**Calculated lattice parameters a of crystals with the wurtzite structure**

The table below gives the lattice parameters a of 9 crystals with the wurtzite structure, which I calculated with TM in VASP 6.6.1. The mean atomic mass column comes from the formula alone, not from the calculations.

| crystal | a (Å) | mean atomic mass (u) |
|---|---|---|
| AlN | 3.11 | 20.5 |
| GaN | 3.19 | 41.9 |
| MgO | 3.30 | 20.2 |
| ZnS | 3.80 | 48.7 |
| InAs | 4.29 | 94.9 |
| HgSe | 4.36 | 139.8 |
| MgTe | 4.55 | 76.0 |
| InSb | 4.58 | 118.3 |
| HgTe | 4.61 | 164.1 |

Of all entries, HgTe shows the largest lattice parameter a (4.61 Å) and AlN the smallest (3.11 Å). On the whole, the mean atomic mass rises with the lattice parameter a, though not for every pair. MgO goes against this. Its lattice parameter a is larger than that of AlN (3.30 Å against 3.11 Å), yet its mean atomic mass is lower (20.2 u against 20.5 u).